Using VASP with PBE, we computed the density of states near the Fermi level and Fermi velocity of 6 crystals of four elements. The results are listed in the table. The atomic positions and cell shapes came from an earlier relaxation with LDA. The mean atomic mass in the table was not a result of the calculations but followed directly from the formula of each crystal.

```
crystal	DOS within 0.2 eV of the Fermi level (states/eV per atom)	mean Fermi velocity (×10⁵ m/s)	mean atomic mass (u)
ZrMoSiN	0.714	3.2	57
NaTiAsCl	0.676	2.6	45
ZrVSiN	0.629	3.3	46
ZrWSiN	0.610	3.5	79
ZrTaSiN	0.405	4.2	79
ZrNbSiN	0.372	4.2	57
```

I found that a higher Fermi velocity usually went together with a lower density of states near the Fermi level. An exception to this was ZrMoSiN: its Fermi velocity (3.2 ×10⁵ m/s) was higher than that of NaTiAsCl (2.6 ×10⁵ m/s), but its density of states near the Fermi level (0.714 states/eV per atom) was higher than that of NaTiAsCl (0.676 states/eV per atom).